Crystals of space group Pmm2: formation energy, density and volume per atom

We calculated the formation energy, density and volume per atom of 18 crystals of space group Pmm2. The method was PBEsol, and the program was VASP. Unlike the other columns, the mean atomic mass is not computed. It is fixed by the composition.

| crystal | formation energy (eV/atom) | density (g/cm³) | mean atomic mass (u) | volume per atom (Å³) |
|---|---|---|---|---|
| Al2InAuP4 | -0.21 | 4.704 | 61.2 | 21.61 |
| Nb2RuWC4 | -0.10 | 10.182 | 64.8 | 10.58 |
| Ta3NbSi4 | -0.37 | 9.933 | 93.5 | 15.63 |
| Ta2NbN3 | -1.37 | 12.225 | 82.8 | 11.25 |
| Co3Ir | 0.02 | 13.432 | 92.3 | 11.40 |
| Ti2TaVSi4 | -0.46 | 6.445 | 55.0 | 14.17 |
| InBSbAs | 0.30 | 5.930 | 80.6 | 22.56 |
| ScCuTeS | -0.97 | 5.389 | 67.0 | 20.66 |
| K2In2TeSO2 | -1.02 | 3.954 | 62.4 | 26.22 |
| MgZn4In3Pt4 | -0.44 | 11.849 | 117.6 | 16.47 |
| Ag2Au2SnSb | 0.01 | 10.641 | 141.7 | 22.11 |
| KGaSO | -1.25 | 3.221 | 39.2 | 20.22 |
| Ga5SbAs6 | -0.14 | 5.240 | 76.7 | 24.29 |
| KGaSeO | -1.16 | 3.826 | 50.9 | 22.11 |
| Ni3Pd3Sn2 | -0.32 | 10.708 | 91.6 | 14.20 |
| K2CaTiO4 | -2.32 | 3.446 | 28.8 | 13.86 |
| TaVO5 | -2.60 | 5.738 | 44.6 | 12.89 |
| NaYZr2O6 | -3.20 | 4.438 | 39.0 | 14.61 |

The density of Co3Ir is the highest in this set, at 13.432 g/cm³. At the other end, KGaSO has a density of 3.221 g/cm³. There is a tendency for mean atomic mass and density to move in the same direction. Crystals with a higher mean atomic mass mostly show a higher density. K2In2TeSO2 and TaVO5 run against this trend. K2In2TeSO2 has the higher mean atomic mass (62.4 u against 44.6 u). Yet its density is lower, at 3.954 g/cm³ against 5.738 g/cm³. The heavier atoms of K2In2TeSO2 do not make it the denser crystal. Each atom takes up more room, with 26.22 Å³ against 12.89 Å³ for TaVO5. This difference in volume fully accounts for the lower density of K2In2TeSO2. 6 crystals in the table contain oxygen. Their mean density is 4.104 g/cm³. The remaining crystals average 8.890 g/cm³.